### The Debye temperature and elastic constant C11 of crystals that contain selenium

Here we turn to 13 crystals that contain selenium. Their Debye temperature and elastic constant C11, as calculated with PBEsol in the unnamed code, are listed in the table that follows.

```
crystal,structure,elastic Debye temperature (K),C11 (GPa)
Hg5Te2Se3,R3m,140,69.69
Zn2Hg2TeSe2S,P3m1,184,75.36
BeAg2SnSe4,I-4,209,78.70
Cu2AgSbSe4,I-42m,206,79.17
Hg5Se2S3,I-4m2,156,83.30
Pb2TeSe,R-3m,194,85.66
AlGaIn2Se6,P-6m2,219,86.25
ZnInAsSe,R3m,247,97.61
Cr2CdSe4,spinel,253,98.70
LiScCo4Se8,F-43m,266,106.03
Zn6Se5S,P3m1,281,107.24
Cd2SeO,P-4m2,180,107.87
CaLa2Se4,I-42d,274,126.59
```

In most cases, a crystal with a higher Debye temperature also has a higher elastic constant C11, though this should be read as a tendency rather than a strict rule. AlGaIn2Se6 is one case that doesn't fit. Its Debye temperature of 219 K is higher than the 180 K of Cd2SeO. Its elastic constant C11 of 86.25 GPa is lower than the 107.87 GPa of Cd2SeO.